### Computed values for films with (001) faces: mean nearest-neighbour distance and surface energy

Calculated with PET-OMat-S in UPET 0.3.1, the mean nearest-neighbour distance and surface energy of 7 films with (001) faces are set out below.

```
crystal       crystal structure    film  mean nearest-neighbour distance (Å)  surface energy (J/m²)
NbWMo(001)                 Cmcm  11.4 Å                               2.7144                    2.8
Pt(001)                     fcc   7.8 Å                               2.7666                    1.9
WGe2(001)                I4/mmm   4.1 Å                               2.6866                    1.3
LaNiSi2(001)               Cmcm   6.1 Å                               2.5224                    1.3
Ni2SiGe(001)               P2_1   9.1 Å                               2.3094                    0.7
AuSb2(001)                 Pa-3   6.7 Å                               2.7411                    0.4
AgCl(001)             rock salt  14.0 Å                               2.7792                    0.1
```

Within this set of crystals, the mean nearest-neighbour distance cannot be read off from the surface energy. The mean nearest-neighbour distance ranges from 2.3094 Å for Ni2SiGe(001) to 2.7792 Å for AgCl(001).